Crystals of space group P-4m2: volume per atom and density

This table covers 12 crystals of space group P-4m2. For each of them it gives the volume per atom and density. The values come from PBEsol calculations run in VASP 6.6.1.

| crystal | volume per atom (Å³) | density (g/cm³) |
|---|---|---|
| HfVRu2O8 | 12.1 | 6.42 |
| Ga2O3 | 11.3 | 5.51 |
| Hf2CoNi3Si4 | 13.2 | 8.89 |
| Hg2TeS | 29.9 | 7.79 |
| Ti2CoIrSb2 | 17.7 | 9.21 |
| La2O3 | 18.1 | 5.97 |
| GaCuS2 | 18.3 | 4.49 |
| ZrHf3Se8 | 23.0 | 7.58 |
| Y2O3 | 15.3 | 4.90 |
| MgSnO2 | 15.3 | 4.76 |
| Li3MgTl4 | 22.6 | 7.94 |
| Cu2BrCl | 20.1 | 5.00 |

- Sorted by density, the table starts with GaCuS2 at 4.49 g/cm³. It ends with Ti2CoIrSb2 at 9.21 g/cm³.
- Sorting the crystals by density does not put them in any clear order of volume per atom.
- Mean atomic mass and volume per atom determine the density. Their quotient, in u per Å³, times 1.6605 yields the density in g/cm³.